## The elastic constant C44 and bulk modulus of crystals of space group I-4m2

This table holds calculated elastic constant C44 and bulk modulus for 12 crystals of space group I-4m2. The method was PET-MAD-S 1.6, run in UPET. The mean atomic mass was worked out from the formula. The calculations did not produce it.

\begin{tabular}{lrrr}
\hline
crystal & C44 (GPa) & mean atomic mass (u) & bulk modulus (GPa) \\
\hline
Al2Ga2B3As7 & 76.18 & 53.6 & 87 \\
TiMoC & 87.22 & 51.9 & 193 \\
AlIn2P3 & 48.17 & 58.3 & 69 \\
Ga2InSb2P & 35.81 & 88.1 & 52 \\
AlGa2Sb2N & 34.91 & 70.7 & 68 \\
ZnCd2S3 & 28.63 & 64.4 & 64 \\
AlIn2Sb2As & 31.56 & 95.8 & 49 \\
Al3SbAs2 & 46.41 & 58.8 & 61 \\
AlIn2As3 & 40.48 & 80.2 & 61 \\
YSc2InN4 & 136.03 & 43.7 & 184 \\
AlIn2N3 & 108.49 & 49.8 & 160 \\
Hg5TeSe4 & 19.62 & 144.6 & 44 \\
\hline
\end{tabular}

In most pairs of crystals, the one with the higher mean atomic mass has the lower elastic constant C44. Check Ga2InSb2P and ZnCd2S3 for yourself. Ga2InSb2P has the higher mean atomic mass (88.1 u, against 64.4 u for ZnCd2S3), yet its elastic constant C44 (35.81 GPa) is higher than that of ZnCd2S3 (28.63 GPa). The crystals that contain nitrogen number 3. They have a mean elastic constant C44 of 93.14 GPa. For the rest it is 46.01 GPa.